Crystals of three elements: minimum direct gaps

For 16 crystals of three elements, the minimum direct gaps were calculated with HSE06@PBE using GPAW 26.7.0, and the results are given below. The crystal structures had been relaxed with LDA before these calculations. The column for mean atomic mass was derived from the chemical formula, not calculated.

| crystal | structure | minimum direct gap (eV) | mean atomic mass (u) |
|---|---|---|---|
| CsPbI3 | Pnma | 3.1 | 144.16 |
| CaLiBi | half-Heusler | 2.3 | 85.33 |
| ZrHfS4 | P-4m2 | 1.8 | 66.33 |
| Hf3SnO8 | Amm2 | 4.9 | 65.18 |
| LaTaO4 | Cmc2_1 | 5.3 | 63.98 |
| Ga2AsP | Pm | 2.0 | 61.34 |
| NaICl2 | R-3m | 3.4 | 55.20 |
| W3MoO12 | P4/mmm | 1.9 | 52.47 |
| SrCaO2 | R-3m | 5.4 | 39.92 |
| Al2GaP3 | P3m1 | 3.1 | 36.10 |
| NaIO4 | I4_1/a | 4.0 | 35.65 |
| NbAlO4 | P-4m2 | 4.4 | 30.65 |
| ZrSiO4 | P-4m2 | 4.1 | 30.55 |
| Li7TaS6 | R3 | 2.4 | 30.13 |
| Si7SnC8 | P3m1 | 3.3 | 25.71 |
| Al2CO | P-6m2 | 3.1 | 20.49 |

At 5.4 eV, SrCaO2 showed the largest minimum direct gap of the table. ZrHfS4 showed the smallest minimum direct gap, at 1.8 eV. The minimum direct gap showed no clear dependence on mean atomic mass across the table. The mean atomic mass of NbAlO4 (30.65 u) was close to that of Li7TaS6 (30.13 u). Their minimum direct gap, however, was clearly different, at 4.4 eV and 2.4 eV. The mean minimum direct gap was 4.1 eV for the 8 crystals that contain oxygen, and 2.7 eV for the rest.